For 7 crystals with the wurtzite structure, the band gap, lattice parameter c and density given below were calculated with OFR2 using VASP.

```
crystal  band gap (eV)  c (Å)  density (g/cm³)
HgSe              0.00   7.12             7.96
InP               0.82   6.82             4.76
CdSe              0.81   7.03             5.62
InN               0.00   5.73             6.86
GaP               1.51   6.31             4.17
CdS               1.26   6.73             4.81
InSb              0.00   7.55             5.71
```

Crystals with a larger band gap generally have a lower density. One departure from the trend concerns CdS and InP. The band gap is 1.26 eV for CdS and 0.82 eV for InP, while the density is 4.81 g/cm³ and 4.76 g/cm³ respectively, so the density of CdS is higher. A mean band gap of 0.27 eV applies to the 3 crystals that contain indium, while the rest average 0.90 eV.